# Calculated values of density, band gap and lattice parameter a for crystals with the rock-salt structure

We calculated the density, band gap and lattice parameter a of 6 crystals with the rock-salt structure with BLYP as implemented in VASP, and the values are collected in the table.

| crystal | density (g/cm³) | band gap (eV) | a (Å) |
|---|---|---|---|
| KF | 2.4 | 5.88 | 5.461 |
| NaCl | 2.0 | 4.91 | 5.750 |
| MgO | 3.4 | 4.62 | 4.267 |
| KI | 2.8 | 3.74 | 7.341 |
| CdO | 7.5 | 0.00 | 4.848 |
| HfC | 12.2 | 0.00 | 4.700 |

With 7.341 Å, KI showed the largest lattice parameter a of all entries. At the other end, the lattice parameter a of MgO was 4.267 Å. In most cases, a higher density was accompanied by a smaller lattice parameter a. The trend was broken by KI and KF: although the density was higher for KI (2.8 g/cm³) than for KF (2.4 g/cm³), the lattice parameter a of KI was larger, at 7.341 Å against 5.461 Å. It should be kept in mind that BLYP tends to give band gaps below the measured values.